The lattice parameter a, bulk modulus and Young's modulus shown here were obtained from PBEsol calculations in the unnamed plane-wave code for 6 crystals of space group R3 that contain hydrogen. The calculations did not establish whether all of the crystals can be synthesised, and some of them are known only on paper.

| crystal | a (Å) | bulk modulus (GPa) | Young's modulus (GPa) |
|---|---|---|---|
| Sr2CaGa3Sn3H3 | 7.61 | 45 | 80.4 |
| Sr2Al3Ge3PbH3 | 7.31 | 52 | 89.3 |
| Sr2CaGa3Ge3H3 | 7.21 | 54 | 101.0 |
| SrAl3Ge3Pb2H3 | 7.30 | 52 | 41.2 |
| Sr2CaGa3Si3H3 | 7.13 | 57 | 106.9 |
| SrCa2Ga3Ge3H3 | 7.16 | 55 | 101.6 |

Crystals with a larger lattice parameter a tended to have a lower bulk modulus. Going down the group in the series Sr2CaGa3Si3H3 7.13 Å, Sr2CaGa3Ge3H3 7.21 Å, Sr2CaGa3Sn3H3 7.61 Å, the lattice parameter a rose each time.